# On the volume per atom, Young's modulus and bulk modulus of crystals with the zinc-blende structure

This table collects calculated values of volume per atom, Young's modulus and bulk modulus for 10 crystals with the zinc-blende structure. The calculations used PET-OMAD-S as implemented in UPET.

| crystal | volume per atom (Å³) | Young's modulus (GPa) | bulk modulus (GPa) |
|---|---|---|---|
| BeO | 6.9 | 347.9 | 209 |
| BP | 11.5 | 313.9 | 159 |
| ZrC | 16.1 | 117.0 | 149 |
| PtGe | 21.3 | 4.5 | 113 |
| RhTe | 25.2 | 19.7 | 103 |
| AlP | 20.5 | 109.9 | 83 |
| MgS | 22.5 | 48.0 | 56 |
| GaSb | 28.5 | 66.2 | 48 |
| MgSe | 26.2 | 30.7 | 44 |
| YTe | 38.7 | 60.1 | 39 |

On the whole, the crystals with the larger volume per atom are those with the lower bulk modulus. PtGe and AlP form an exception. The volume per atom of PtGe (21.3 Å³) is larger than that of AlP (20.5 Å³). Even so, the bulk modulus of PtGe (113 GPa) is higher than that of AlP (83 GPa). Of all crystals in the table, YTe has the largest volume per atom, at 38.7 Å³. The smallest volume per atom belongs to BeO, at 6.9 Å³.